Here are calculated mean nearest-neighbour distance, band gap and surface energy for 8 films that contain tin. The calculations were done with optB88-vdW in SIESTA.

```
crystal	crystal structure	film	mean nearest-neighbour distance (Å)	band gap (eV)	surface energy (J/m²)
Ni3Sn4(110)	C2/m	11.4 Å	2.5790	0.00	1.227
Cd2SnO4(010)	Pbam	10.1 Å	2.1509	0.62	1.170
CdSnO3(100)	C2/m	11.6 Å	2.1143	0.73	0.844
Ag3Sn(001)	Pmmn	15.8 Å	2.9532	0.00	0.835
CdSnP2(110)	I-42d	8.3 Å	2.5556	0.86	0.729
Mg2Sn(111)	antifluorite	15.6 Å	2.9077	0.15	0.587
ZrSnS4(110)	Imma	7.7 Å	2.4916	0.66	0.552
SnSb(100)	I-4m2	15.1 Å	3.1178	0.00	0.455
```

On the whole, band gap falls as mean nearest-neighbour distance rises in this table, with some exceptions. One exception is CdSnP2(110): its mean nearest-neighbour distance is larger than that of Cd2SnO4(010) (2.5556 Å against 2.1509 Å), yet its band gap is larger (0.86 eV against 0.62 eV). Mean nearest-neighbour distance ranges from 2.1143 Å for CdSnO3(100) up to 3.1178 Å for SnSb(100). I would not tell Ni3Sn4(110) and CdSnP2(110) apart by mean nearest-neighbour distance (2.5790 Å and 2.5556 Å), but their band gap values, 0.00 eV and 0.86 eV, differ clearly.